Results for crystals that contain oxygen: effective hole mass, effective electron mass and minimum direct gap

The table lists effective hole mass, effective electron mass and minimum direct gap for 12 crystals that contain oxygen, calculated with PBEsol+U in VASP. All crystals were first relaxed with PBE, and the calculations were then performed on the relaxed structures.

\begin{tabular}{lrrr}
\hline
crystal & hole mass (mₑ) & electron mass (mₑ) & minimum direct gap (eV) \\
\hline
AlBO3 (R-3c) & 1.3 & 0.854 & 5.8 \\
Lu2AlGaO6 (R3) & 2.3 & 0.365 & 4.1 \\
ScBO3 (R-3c) & 1.7 & 1.481 & 4.1 \\
BaTi2SnO6 (P4mm) & 0.7 & 0.959 & 2.6 \\
TiSnPb2O6 (R3m) & 0.8 & 0.395 & 2.6 \\
LaGa2BiO6 (R32) & 1.5 & 0.401 & 2.4 \\
YNbO4 (Cmmm) & 2.3 & 0.870 & 2.4 \\
LaSc2BiO6 (R32) & 3.8 & 0.494 & 1.8 \\
ZrHfGe2O8 (Pm) & 1.8 & 0.358 & 1.7 \\
HfGeO4 (I4\_1md) & 1.8 & 0.317 & 1.7 \\
BaSn2PbO6 (Amm2) & 1.5 & 0.215 & 1.3 \\
MgZn2Cd3O6 (Cm) & 0.3 & 0.129 & 0.4 \\
\hline
\end{tabular}

The largest effective electron mass in the table belongs to ScBO3 (1.481 mₑ), the smallest to MgZn2Cd3O6 (0.129 mₑ). There is a general tendency for a larger effective electron mass to go with a larger minimum direct gap. A departure from this pattern is seen for YNbO4 and Lu2AlGaO6. Their effective electron masses are 0.870 mₑ and 0.365 mₑ, so YNbO4 has the larger effective electron mass, but the minimum direct gaps are 2.4 eV and 4.1 eV, so the minimum direct gap of YNbO4 is smaller.